## Crystals of space group Pmm2: volume per atom, density of states near the Fermi level and density

We calculated the volume per atom, density of states near the Fermi level and density of 14 crystals of space group Pmm2 with rev-vdW-DF2, using CP2K. The results are shown in the table below. The mean atomic mass is given for reference. It follows from the formula and is not something the calculations produce.

\begin{tabular}{lrrrr}
\hline
crystal & volume per atom (Å³) & DOS within 0.2 eV of the Fermi level (states/eV per atom) & density (g/cm³) & mean atomic mass (u) \\
\hline
NbWCN & 10.755 & 0.1 & 11.7 & 76 \\
ZrWS2 & 16.004 & 0.5 & 8.8 & 85 \\
NiRu3 & 13.009 & 1.0 & 11.5 & 90 \\
SiSnC2 & 15.301 & 0.3 & 4.6 & 43 \\
Ag6SnSb & 19.668 & 0.2 & 9.4 & 111 \\
Al2Ga2PN3 & 13.139 & 0.0 & 4.2 & 33 \\
Al2B2PN3 & 9.638 & 0.2 & 3.2 & 19 \\
TaWCN & 10.616 & 0.1 & 15.3 & 98 \\
Al2In2PN3 & 15.234 & 0.1 & 4.9 & 45 \\
SiPbC2 & 15.908 & 0.3 & 6.8 & 65 \\
Cd2Sn2Te3Se & 29.991 & 0.2 & 6.4 & 116 \\
TaWN2 & 10.458 & 0.4 & 15.6 & 98 \\
Cu6SnSb & 15.138 & 0.2 & 8.5 & 78 \\
TiSiC2 & 11.320 & 0.4 & 3.7 & 25 \\
\hline
\end{tabular}

There is a tendency in the table: where the mean atomic mass is higher, the density is usually higher as well. It is a tendency, not a strict law, so some crystals may not follow it. We can see an exception when we compare Cd2Sn2Te3Se with NbWCN. Cd2Sn2Te3Se has the higher mean atomic mass (116 u against 76 u), and yet its density of 6.4 g/cm³ is lower than the 11.7 g/cm³ of NbWCN. Although the atoms in Cd2Sn2Te3Se are heavier than those in NbWCN, Cd2Sn2Te3Se is still the less dense of the two. This follows from density being the mean atomic mass divided by the volume per atom: in Cd2Sn2Te3Se each atom takes up 29.991 Å³, compared with 10.755 Å³. On average, the density is 12.8 g/cm³ for the 4 crystals that contain tungsten and 6.3 g/cm³ for all the others.